**Comparing crystals of three elements by band gaps**

For 9 crystals of three elements we calculated the band gaps with r2SCAN in VASP, and the results are in the table below. The mean atomic mass is not a calculated result. It follows directly from the formula.

```
crystal,structure,mean atomic mass (u),band gap (eV)
Sc2SnS,P-6m2,60.2,0.0
CdSiP2,I-42d,50.6,1.6
Na2BrF,R-3m,36.2,3.8
Pt3Sn2Se2,R-3m,140.1,0.0
Ag5Sn2Sb3,P1,114.2,0.0
BaTiO3,Amm2,46.6,2.5
KScS2,P4/nmm,37.0,0.8
InBAs2,P-4m2,68.9,0.1
KGeF3,cubic perovskite,33.7,2.0
```

The 3 crystals that contain tin have a mean band gap of 0.0 eV, the others one of 1.8 eV. On the whole, the mean atomic mass and the band gap move in opposite directions: a higher mean atomic mass tends to come with a smaller band gap. CdSiP2 and KScS2 do not follow this. The mean atomic mass of CdSiP2 is higher (50.6 u versus 37.0 u), but its band gap of 1.6 eV is larger than the 0.8 eV of KScS2.